### Table of density and band gap: crystals of space group C2/m that contain sulfur

I computed the density and band gap for 17 crystals of space group C2/m that contain sulfur with PBE, using Quantum ESPRESSO 7.5, and collect the results in the following table. Unlike the other columns, the mean atomic mass comes from the formula and not from any calculation.

| crystal | density (g/cm³) | mean atomic mass (u) | band gap (eV) |
|---|---|---|---|
| RbKLa2S4 | 3.63 | 66.33 | 2.667 |
| KPS3 | 1.90 | 33.25 | 1.844 |
| NaLi2Bi3S6 | 5.23 | 71.35 | 1.450 |
| Sc2S3 | 2.89 | 37.22 | 0.986 |
| BaSn2PbS4 | 5.27 | 88.77 | 0.966 |
| Pb6Te3Se2S | 7.85 | 151.33 | 0.623 |
| Pb4TeS3 | 7.53 | 131.57 | 0.596 |
| TaPb2BiS6 | 6.50 | 99.67 | 0.511 |
| Pb5SeS4 | 7.47 | 124.32 | 0.480 |
| TaPb2SbS6 | 6.11 | 90.95 | 0.361 |
| Sn6Te3Se2S | 6.00 | 107.09 | 0.000 |
| S | 2.68 | 32.06 | 0.000 |
| InAuS2 | 7.45 | 93.98 | 0.000 |
| Ta2S5 | 3.99 | 74.60 | 0.000 |
| CoMo2S4 | 5.91 | 54.15 | 0.000 |
| Cr3S4 | 3.98 | 40.60 | 0.000 |
| Ti2FeS4 | 4.07 | 39.97 | 0.000 |

In most cases, the crystal with the higher mean atomic mass also has the higher density. The tendency does not hold for RbKLa2S4 and Ti2FeS4: although the mean atomic mass of RbKLa2S4 (66.33 u) is higher than that of Ti2FeS4 (39.97 u), the density of RbKLa2S4 (3.63 g/cm³) is lower than that of Ti2FeS4 (4.07 g/cm³). The volume per atom explains this. For RbKLa2S4 it is 30.3 Å³, for Ti2FeS4 only 16.3 Å³, which outweighs the heavier atoms of RbKLa2S4 and makes RbKLa2S4 the less dense crystal. I average the density separately: 6.79 g/cm³ for the 6 crystals that contain lead, and 4.34 g/cm³ for the rest.